Selenium-doped crystals: calculated change in volume per atom and distance to the site's neighbours

Using VASP 6.6.1 with PBE+D3(BJ), we calculated the change in volume per atom and distance to the site's neighbours of 12 selenium-doped crystals, and the results are collected in the table.

| crystal | crystal structure | defect | change in volume (%) | mean distance to neighbours (Å) |
|---|---|---|---|---|
| SiS2 | Ibam | Se-doped, cell of 36 atoms | 0.71 | 2.2829 |
| As2TeC2 | P-3m1 | Se-doped, cell of 35 atoms | -0.87 | 2.3580 |
| NiIBr | R3m | Se-doped, cell of 24 atoms | -2.60 | 2.4167 |
| P | Cmce | Se-doped, cell of 24 atoms | -1.44 | 2.4249 |
| WMoP2Cl2 | P3m1 | Se-doped, cell of 24 atoms | -0.25 | 2.5196 |
| ReMo3S8 | Pmm2 | Se-doped, cell of 24 atoms | 1.24 | 2.5221 |
| WMoS4 | P-6m2 | Se-doped, cell of 24 atoms | 0.94 | 2.5299 |
| LiTi3S6 | P-3m1 | Se-doped, cell of 30 atoms | 0.84 | 2.5419 |
| Ta2CuS4 | P3m1 | Se-doped, cell of 28 atoms | 0.89 | 2.5845 |
| Sb2S3 | R-3m | Se-doped, cell of 35 atoms | 0.59 | 2.7864 |
| BiSb5Te6 | P3m1 | Se-doped, cell of 36 atoms | -0.72 | 2.8401 |
| BiSbTe2 | P3m1 | Se-doped, cell of 36 atoms | -0.79 | 2.8551 |

Sorted by distance to the site's neighbours, the crystals fall in no recognizable order of change in volume per atom. Averaged over the 3 crystals that contain antimony, the distance to the site's neighbours is 2.8272 Å. For the rest, it is 2.4645 Å.